Using PBEsol in Quantum ESPRESSO 7.5, we computed the maximum atomic spin moment and formation energy of 13 crystals of space group P2/m. The table summarizes these results.

| crystal | max. spin moment of an atom (μB) | formation energy (eV/atom) |
|---|---|---|
| Mn3Co2Ni4Pt3 | 3.20 | −0.05 |
| Fe4Ni5Pt | 2.76 | −0.06 |
| Fe7Co5Ni2 | 2.73 | 0.00 |
| MnCoSn2 | 2.72 | −0.07 |
| CrMoSb4 | 2.55 | 0.14 |
| CrCoSn2 | 2.45 | 0.05 |
| Na3Cr3GeO8 | 2.33 | −1.94 |
| CoNi2Pt3 | 1.99 | −0.09 |
| Co3PdIr | 1.99 | 0.12 |
| Co2Ni4PdPt | 1.89 | 0.03 |
| TaVTe4 | 1.19 | −0.31 |
| NiPt7 | 0.81 | −0.02 |
| ZrTi2VN4 | 0.59 | −1.71 |

The maximum atomic spin moment spans from 0.59 μB for ZrTi2VN4 to 3.20 μB for Mn3Co2Ni4Pt3. The maximum atomic spin moment and the formation energy show no clear relation in this table. The 7 crystals that contain cobalt have a mean maximum atomic spin moment of 2.42 μB. The remaining crystals average 1.70 μB.